We calculated the band gaps of 12 crystals of two elements with revPBE, using GPAW 26.7.0, and collect the results in the table below. Prior to these calculations, the crystal structures were relaxed with PBE+D3(BJ). The mean atomic mass is determined by the composition and is therefore not an outcome of the calculations.

```
crystal	structure	band gap (eV)	mean atomic mass (u)
WSe2	P6_3/mmc	0.886	114
HfSe2	CdI2 type	0.318	112
MoSe2	P6_3/mmc	0.749	85
WS2	R3m	0.928	83
TaS2	R3m	0.000	82
TaS2	CdI2 type	0.000	82
HfCl4	P2/c	4.000	64
MoS2	P6_3/mmc	0.793	53
MoS2	R3m	0.781	53
NbS2	R3m	0.000	52
ZrCl4	P2/c	3.614	47
VCl3	R-3	0.000	39
```

Across the crystals listed, the band gap gives no reliable indication of the mean atomic mass. The 3 crystals that contain chlorine have a mean band gap of 2.538 eV, compared with 0.495 eV for the remaining crystals.